Point defects in crystals that contain titanium: distance to the site's neighbours and maximum atomic spin moment

Each of the 8 point defects in crystals that contain titanium in the table was calculated with PBE in the unnamed plane-wave code, and the rows give the resulting distance to the site's neighbours and maximum atomic spin moment.

\begin{tabular}{lrrrr}
\hline
crystal & crystal structure & defect & mean distance to neighbours (Å) & max. spin moment of an atom (μB) \\
\hline
Ti2Br3Cl3 & – & Pb-doped, sheet, cell of 32 atoms & 2.92 & 0.786 \\
Ti3Cr2N5 & R-3m & 20\% C & 2.13 & 2.181 \\
TiCl3 & – & Pb-doped, sheet, cell of 32 atoms & 2.84 & 0.767 \\
TiZnO3 & Pna2\_1 & Al-doped, cell of 40 atoms & 1.95 & 0.142 \\
HfTiO4 & Cm & Nb-doped, cell of 48 atoms & 2.04 & 0.137 \\
Li2TiCoO4 & C2/m & 25\% Ni & 2.12 & 2.278 \\
BaTiO3 & P6\_3/mmc & Fe-doped, cell of 30 atoms & 1.99 & 3.113 \\
HfTiPb2O6 & I4mm & Cu-doped, cell of 40 atoms & 2.47 & 0.548 \\
\hline
\end{tabular}

For this set of crystals, knowing the maximum atomic spin moment says little about the distance to the site's neighbours. In the distance to the site's neighbours column, the top value is found for Pb-doped Ti2Br3Cl3 and the bottom value for Al-doped TiZnO3, 2.92 Å and 1.95 Å respectively. A mean distance to the site's neighbours of 2.11 Å is found for the 5 crystals that contain oxygen, compared with 2.63 Å for all others.